# Results for densities of states near the Fermi level of crystals that contain ruthenium

The table lists the densities of states near the Fermi level of 11 crystals that contain ruthenium, as calculated with AM05 in Elk 10.4.9. Relaxation of the crystal structures was carried out earlier with r2SCAN. Unlike the other columns, the mean atomic mass follows directly from the formula.

\begin{tabular}{lrr}
\hline
crystal & mean atomic mass (u) & DOS within 0.2 eV of the Fermi level (states/eV per atom) \\
\hline
RuSi (CsCl type) & 64.6 & 0.1 \\
NiRuSi2 (P4/mmm) & 54.0 & 0.3 \\
CoRuSi2 (P4/mmm) & 54.0 & 0.5 \\
IrRuSi2 (P4/mmm) & 87.4 & 0.6 \\
RuAs (Pnma) & 88.0 & 0.7 \\
AlRu (CsCl type) & 64.0 & 0.8 \\
NbPtRu2 (P4/mmm) & 122.5 & 0.8 \\
TiRu5W4 (P4/mmm) & 128.9 & 0.8 \\
TiTa4Ru5 (P4/mmm) & 127.7 & 0.9 \\
TiNb4Ru5 (P4/mmm) & 92.5 & 1.0 \\
TaRu (CsCl type) & 141.0 & 1.6 \\
\hline
\end{tabular}

For TaRu a density of states near the Fermi level of 1.6 states/eV per atom was obtained, the highest in the set, and for RuSi one of 0.1 states/eV per atom, the lowest. Crystals with a higher density of states near the Fermi level tend to have a higher mean atomic mass as well. Against the trend, a higher density of states near the Fermi level is found for TiNb4Ru5 than for TiRu5W4 (1.0 states/eV per atom and 0.8 states/eV per atom), whereas the mean atomic mass of TiNb4Ru5 is lower: 92.5 u, compared with 128.9 u.